# Worked example: minimum optical phonon frequency, density, longitudinal speed of sound and maximum zone-centre phonon frequency without LO shift for crystals of space group I-4

We consider 21 crystals of space group I-4. For each of them, minimum optical phonon frequency, density, longitudinal speed of sound and maximum zone-centre phonon frequency without LO shift were calculated with PBEsol, using GPAW 26.7.0.

```
crystal,min. optical phonon at Γ (cm⁻¹),density (g/cm³),longitudinal speed of sound (km/s),"max. phonon at Γ, no LO shift (cm⁻¹)"
GaCuHg2Te4,29.1,7.1,3.224,205.9
GaCuHg2Se4,30.0,7.0,3.525,244.7
Ga4InAs5,74.5,5.3,4.715,264.4
MgHgPb2As4,29.3,6.7,3.280,283.5
MgHgSn2As4,34.8,5.7,3.812,284.7
AlGa4As5,85.6,4.9,5.068,345.3
GaCuHg2S4,36.9,6.3,4.050,347.2
Al4GaAs5,97.5,4.0,5.596,354.1
MgZn4S5,93.3,3.7,5.529,360.5
ZrSnS4,59.3,3.4,2.397,368.0
HfSnS4,63.0,4.3,2.199,376.6
CdCuAgSiSe4,32.4,5.6,4.038,396.2
Si4Ge5Sn,92.7,4.4,5.720,400.3
GaAsS4,78.3,3.2,3.430,403.0
TiSnS4,73.0,3.2,2.998,421.7
BeCdSi2As4,70.8,4.7,5.293,480.9
GaCu2BSe4,64.1,5.7,4.864,542.3
VBS4,67.0,2.7,3.787,578.4
In4SeC2S,65.5,5.9,4.749,619.8
Al4SeC2S,156.7,3.2,7.841,755.6
SiGeSn2O8,88.9,6.4,6.486,850.3
```

Look at the column for the longitudinal speed of sound. Its largest entry, 7.841 km/s, is that of Al4SeC2S. Its smallest entry, 2.199 km/s, is that of HfSnS4. A tendency appears when we sort by the minimum optical phonon frequency. As the minimum optical phonon frequency becomes higher, the longitudinal speed of sound mostly becomes higher. An example against the trend is TiSnS4 compared with GaCuHg2S4. With 73.0 cm⁻¹ against 36.9 cm⁻¹, TiSnS4 has the higher minimum optical phonon frequency. Its longitudinal speed of sound, however, is lower: 2.998 km/s against 4.050 km/s. The mean longitudinal speed of sound depends on the group. It is 6.168 km/s for the 3 crystals that contain aluminium. It is 4.116 km/s for those that do not. Take GaCuHg2S4 4.050 km/s, GaCuHg2Se4 3.525 km/s, GaCuHg2Te4 3.224 km/s. From one member to the next, a single element is replaced by the one below it in its group. Each step decreases the longitudinal speed of sound. Two crystals can match in the minimum optical phonon frequency and still differ in the longitudinal speed of sound. For HfSnS4 and GaCu2BSe4 the minimum optical phonon frequencies are 63.0 cm⁻¹ and 64.1 cm⁻¹. The longitudinal speeds of sound are 2.199 km/s and 4.864 km/s.